Table of calculated minimum direct gaps: crystals that contain aluminium

The following table gives the minimum direct gaps of 13 crystals that contain aluminium, as calculated in VASP 6.6.1 with HSEsol. Structural relaxation was done in advance with PBEsol, and these calculations start from the relaxed structures. Unlike the other columns, the mean atomic mass comes from the formula alone, not from the calculations.

<table>
<tr><th>crystal</th><th>mean atomic mass (u)</th><th>minimum direct gap (eV)</th></tr>
<tr><td>Al2SbP (P3m1)</td><td>51.67</td><td>0.949</td></tr>
<tr><td>AlBSbAs (R3m)</td><td>58.62</td><td>1.921</td></tr>
<tr><td>GaAl3As4 (R3m)</td><td>56.29</td><td>2.024</td></tr>
<tr><td>Al2CS (R3m)</td><td>24.51</td><td>2.604</td></tr>
<tr><td>AlN (WC type)</td><td>20.49</td><td>2.726</td></tr>
<tr><td>Sc3Al3In2N8 (C2/m)</td><td>34.84</td><td>2.804</td></tr>
<tr><td>Al3AsP2 (P3m1)</td><td>36.30</td><td>3.201</td></tr>
<tr><td>AlGaIn2O6 (P-6m2)</td><td>42.23</td><td>3.747</td></tr>
<tr><td>ScZnAlO4 (R3m)</td><td>28.76</td><td>4.133</td></tr>
<tr><td>AlInO3 (R3)</td><td>37.96</td><td>4.152</td></tr>
<tr><td>Al2GaBN4 (Pm)</td><td>23.82</td><td>5.016</td></tr>
<tr><td>AlGaB2N4 (P3m1)</td><td>21.79</td><td>5.226</td></tr>
<tr><td>NaAlSi2O6 (C2/c)</td><td>20.21</td><td>7.108</td></tr>
</table>

At the upper end of the minimum direct gap values is NaAlSi2O6, with 7.108 eV. At the lower end is Al2SbP, with 0.949 eV. In most cases, a larger minimum direct gap goes together with a lower mean atomic mass.

Compare AlInO3 and AlN: the minimum direct gap is larger for AlInO3 (4.152 eV as opposed to 2.726 eV), yet the mean atomic mass of AlInO3 is higher, at 37.96 u against 20.49 u. Splitting the table by whether the crystals contain oxygen gives 4 crystals with a mean minimum direct gap of 4.785 eV, and a mean of 2.941 eV for the rest.